UPET 0.3.1 was used with PET-OMat-S for all entries. The table holds shear modulus, bulk modulus and elastic constant C13. It covers 8 crystals that contain yttrium.

```
crystal	shear modulus (GPa)	bulk modulus (GPa)	C13 (GPa)
Y2MgP2Br2 (R3m)	12	34	19.9
YAlAs2 (P4/mmm)	36	78	42.6
CaY2Ge2 (P4/mbm)	37	62	40.6
Y2AlCo2As (P4mm)	40	68	60.4
Y4TaN5 (I4)	116	150	70.7
YSc2Al2N5 (R-3m)	118	195	83.1
YScN2 (I4_1/amd)	128	172	93.4
YSc4N5 (I4/mmm)	140	182	93.5
```

Among these crystals, YSc4N5 has the highest elastic constant C13. Y2MgP2Br2 has the lowest one. The elastic constant C13 and the shear modulus tend to rise together. A higher elastic constant C13 usually comes with a higher shear modulus. Some crystals may not follow. YAlAs2 and CaY2Ge2 break this trend. YAlAs2 has the higher elastic constant C13 of the two, 42.6 GPa against 40.6 GPa. Yet its shear modulus is lower: 36 GPa against 37 GPa. Split the table into two groups. The 4 crystals that contain nitrogen have a mean elastic constant C13 of 85.2 GPa. The rest average 40.9 GPa.